Crystals that contain nitrogen and their effective hole mass, effective electron mass and formation energy

r2SCAN calculations performed in VASP 6.6.1 provide the effective hole mass, effective electron mass and formation energy of the 13 crystals that contain nitrogen collected here.

| crystal | structure | hole mass (mₑ) | electron mass (mₑ) | formation energy (eV/atom) |
|---|---|---|---|---|
| GaN | rock salt | 0.6 | 0.24 | −0.2129 |
| GaInBN3 | Imm2 | 0.4 | 0.20 | −0.2599 |
| Ca2AuN | Heusler | 0.3 | 0.17 | −0.3527 |
| ScIn5N6 | R3 | 0.4 | 0.13 | −0.4214 |
| AlGa4P4N | R3m | 0.3 | 0.17 | −0.4941 |
| AlInBN3 | P3m1 | 0.6 | 0.28 | −0.5233 |
| YAl2In2N5 | I-4m2 | 0.8 | 0.20 | −0.9231 |
| Sc3Al3GaB5N12 | P31m | 1.0 | 1.30 | −1.0016 |
| ScInN2 | P2/m | 0.6 | 0.48 | −1.0475 |
| YAl5N6 | P4/mmm | 0.3 | 0.23 | −1.3302 |
| YAl5N6 | P2/m | 0.5 | 0.45 | −1.3939 |
| Sc4InN5 | R-3m | 0.4 | 0.41 | −1.7466 |
| Sc5GaN6 | P-6m2 | 0.3 | 0.56 | −1.7750 |

Effective electron mass and formation energy are negatively correlated in this set: crystals whose effective electron mass is larger mostly have a lower formation energy. This does not apply to every pair. GaN has a larger effective electron mass than AlGa4P4N (0.24 mₑ and 0.17 mₑ) and nevertheless a higher formation energy (−0.2129 eV/atom and −0.4941 eV/atom). No crystal in the table exceeds the formation energy of GaN (−0.2129 eV/atom), and none falls below that of Sc5GaN6 (−1.7750 eV/atom).